**Mean nearest-neighbour distance and density across crystals of space group P6_3cm**

Let's start with the table. It has 6 crystals of space group P6_3cm, and the mean nearest-neighbour distance and density for each come from calculations with PBEsol in VASP.

```
crystal  mean nearest-neighbour distance (Å)  density (g/cm³)
Ag3As                                 2.6767             9.34
BaMnO3                                2.0724             5.84
Li8SnO6                               1.9497             3.01
Li8GeO6                               1.8833             2.67
Li8TiO6                               1.9036             2.32
Li8SiO6                               1.8415             2.23
```

So density and mean nearest-neighbour distance tend to rise together, and a higher density generally means a larger mean nearest-neighbour distance. Against the trend, Li8GeO6 has a higher density than Li8TiO6, 2.67 g/cm³ against 2.32 g/cm³, and a mean nearest-neighbour distance that is smaller, 1.8833 Å against 1.9036 Å.